Calculations with GPAW 26.7.0 at the PBEsol level have now been completed for 11 films with (111) faces, and the table gives their work function and density of states near the Fermi level.

| crystal | crystal structure | film | work function (eV) | DOS within 0.2 eV of the Fermi level (states/eV per atom) |
|---|---|---|---|---|
| CeAl3(111) | – | 10 Å, Ce at the surface | 3.5 | 1.7 |
| Ta(111) | – | 13 Å, Ta at the surface | 3.9 | 1.3 |
| Nb(111) | bcc | 12.3 Å | 3.9 | 1.1 |
| V2Ni3Si4(111) | – | 9 Å, V at the surface | 4.0 | 0.7 |
| Ni2CuSi3(111) | – | 12 Å, Cu at the surface | 4.3 | 0.3 |
| W(111) | bcc | 10.0 Å | 4.3 | 0.6 |
| TiAg3(111) | Cu3Au type | 9.4 Å | 4.4 | 1.2 |
| Cu3Au(111) | Cu3Au type | 6.4 Å | 5.0 | 0.5 |
| ZnPt3(111) | Cu3Au type | 6.7 Å | 5.3 | 1.0 |
| Pd(111) | – | 11 Å, Pd at the surface | 5.3 | 2.2 |
| Fe3Ni2Pt3(111) | – | 8 Å, Pt at the surface | 5.3 | 0.9 |

Among these crystals, Pd(111) has the highest density of states near the Fermi level (2.2 states/eV per atom) and Ni2CuSi3(111) the lowest (0.3 states/eV per atom). Here, density of states near the Fermi level seems unrelated to work function.